**Crystals that contain tellurium: formation energies**

Values of formation energies for 13 crystals that contain tellurium. They were calculated in Quantum ESPRESSO with PBEsol. The mean atomic mass is not a calculated result. It follows from the formula.

```json
[
  {"crystal": "Mg5TeS4 (R-3m)", "formation energy (eV/atom)": -1.31, "mean atomic mass (u)": 38},
  {"crystal": "K4TeSe (R-3m)", "formation energy (eV/atom)": -1.03, "mean atomic mass (u)": 60},
  {"crystal": "Cs2LiTe3 (Cmcm)", "formation energy (eV/atom)": -0.76, "mean atomic mass (u)": 109},
  {"crystal": "TaReTe2S2 (Imm2)", "formation energy (eV/atom)": -0.57, "mean atomic mass (u)": 114},
  {"crystal": "Zn3Cd2Te2S3 (R3m)", "formation energy (eV/atom)": -0.51, "mean atomic mass (u)": 77},
  {"crystal": "CdPb3Te4 (C2/m)", "formation energy (eV/atom)": -0.33, "mean atomic mass (u)": 156},
  {"crystal": "GeSn3TeSe3 (Cm)", "formation energy (eV/atom)": -0.33, "mean atomic mass (u)": 99},
  {"crystal": "Zn2CdHgTe4 (P3m1)", "formation energy (eV/atom)": -0.29, "mean atomic mass (u)": 119},
  {"crystal": "Ge4PbTe2Se3 (I4mm)", "formation energy (eV/atom)": -0.20, "mean atomic mass (u)": 99},
  {"crystal": "Ge5Te2Se3 (R-3m)", "formation energy (eV/atom)": -0.17, "mean atomic mass (u)": 86},
  {"crystal": "Cu6TeSeS4 (P3m1)", "formation energy (eV/atom)": -0.15, "mean atomic mass (u)": 60},
  {"crystal": "AlGaTe3 (Imma)", "formation energy (eV/atom)": -0.14, "mean atomic mass (u)": 96},
  {"crystal": "CrCuTe2 (P4/mmm)", "formation energy (eV/atom)": 0.09, "mean atomic mass (u)": 93}
]
```

In this table, formation energy and mean atomic mass show no clear relation. CrCuTe2 has the highest formation energy in the table, 0.09 eV/atom. Mg5TeS4 has the lowest formation energy, -1.31 eV/atom.